Calculated band gaps across crystals that contain selenium

We calculated the band gaps of 13 crystals that contain selenium. The method was PBE0@PBE, and the program was GPAW 26.7.0. The results fill the table below. These calculations start from structures that were already relaxed with PBE. The mean atomic mass is simply worked out from the chemical formula, not from the calculations.

| crystal | band gap (eV) | mean atomic mass (u) |
|---|---|---|
| NaLaSeO (R3m) | 3.7 | 64 |
| MgZnSe2 (P6_3mc) | 3.2 | 62 |
| MgZnSe2 (P3m1) | 3.2 | 62 |
| LuAlSe3 (C2/m) | 2.7 | 88 |
| SnPb2Se4 (Ama2) | 2.6 | 121 |
| In2HgSe4 (I-4) | 1.9 | 107 |
| ZnHgPb6Se8 (P2/m) | 1.9 | 134 |
| CdPbTeSe (P3m1) | 1.8 | 132 |
| Cs4Te5Se (Cm) | 1.7 | 125 |
| Ga2Tl2Te3Se (Cmcm) | 1.6 | 126 |
| Cd5Te2Se3 (Imm2) | 1.6 | 105 |
| ZnCdPb6Se8 (P2/m) | 1.5 | 128 |
| Pb6Te2SeS3 (P2/m) | 1.1 | 139 |

The band gap ranges from 1.1 eV for Pb6Te2SeS3 up to 3.7 eV for NaLaSeO. In most cases, the crystal with the larger band gap has the lower mean atomic mass.

ZnHgPb6Se8 and Cd5Te2Se3 go against the trend. The band gap is 1.9 eV for ZnHgPb6Se8 and 1.6 eV for Cd5Te2Se3. But the mean atomic mass is 134 u for ZnHgPb6Se8 and 105 u for Cd5Te2Se3, so it is higher for ZnHgPb6Se8. Group the crystals by whether they contain tellurium. The 5 that do have a mean band gap of 1.6 eV. The others have 2.6 eV.